Values of minimum direct gaps across crystals of three elements

The table lists the minimum direct gaps of 11 crystals of three elements, calculated with WC in GPAW 26.7.0. All structures had been relaxed with r2SCAN prior to these calculations. Unlike the other columns, the mean atomic mass comes directly from the formula, not from the calculations.

```
crystal  structure  minimum direct gap (eV)  mean atomic mass (u)
LiBO2       P2_1/c                    5.655                  12.4
Al2GaN3       C222                    3.265                  27.6
TiZnO3         R-3                    3.082                  32.2
HfSnO4        Pnc2                    3.018                  60.2
K3NbO8       I-42m                    2.924                  28.2
RbCdBr3     P6_3mc                    2.685                  87.5
GaAlN2        C2/m                    2.218                  31.2
TlPbI3        Cmcm                    1.993                 158.5
ScIn3N4         Pm                    0.655                  55.7
GaInP2        P3m1                    0.560                  61.6
InTlSe2     I4/mcm                    0.525                 119.3
```

In most cases, the mean atomic mass is lower where the minimum direct gap is larger. The trend does not hold for HfSnO4 and GaAlN2. Although the minimum direct gap of HfSnO4 is larger (3.018 eV versus 2.218 eV), its mean atomic mass, 60.2 u, is higher than that of GaAlN2, 31.2 u. The comparison of RbCdBr3 with ScIn3N4 shows the same kind of deviation, as RbCdBr3 has a larger minimum direct gap, 2.685 eV compared with 0.655 eV, and nevertheless a higher mean atomic mass, 87.5 u compared with 55.7 u. The 3 crystals that contain indium have a mean minimum direct gap of 0.580 eV, the others one of 3.105 eV. Among these crystals, the minimum direct gap of LiBO2 is largest, at 5.655 eV. That of InTlSe2 is smallest, at 0.525 eV.